**Fermi velocity, Young's modulus, minimum optical phonon frequency and maximum zone-centre phonon frequency without LO shift of crystals of three elements**

The table gives the Fermi velocity, Young's modulus, minimum optical phonon frequency and maximum zone-centre phonon frequency without LO shift calculated for 8 crystals of three elements. The calculations were performed with SIESTA at the PW91 level.

| crystal | structure | mean Fermi velocity (×10⁵ m/s) | Young's modulus (GPa) | min. optical phonon at Γ (cm⁻¹) | max. phonon at Γ, no LO shift (cm⁻¹) |
|---|---|---|---|---|---|
| NbMoN2 | P-6m2 | 3.72 | 373 | 155.95 | 619.0 |
| TaVC2 | P4/mmm | 5.15 | 532 | 201.55 | 675.9 |
| LiLaAg2 | P4/mmm | 5.15 | 47 | −31.70 | 217.9 |
| LaZnPt2 | P4/mmm | 6.32 | 75 | 58.66 | 178.3 |
| Li2InNi | F-43m | 6.59 | 70 | 155.04 | 417.7 |
| TaNbC2 | P4/mmm | 8.46 | 556 | 175.86 | 610.5 |
| Al2CuAg | Imm2 | 9.16 | 100 | 95.77 | 324.8 |
| AlInBi2 | Amm2 | 9.20 | 55 | 24.25 | 164.2 |

In most cases, the Young's modulus is higher where the minimum optical phonon frequency is higher. Contrary to this tendency, TaVC2 has a higher minimum optical phonon frequency than TaNbC2 (201.55 cm⁻¹ against 175.86 cm⁻¹), while its Young's modulus is lower (532 GPa against 556 GPa).

Negative entries in the phonon frequency table are to be read as imaginary frequencies. Where they occur, the structure is not stable in this form.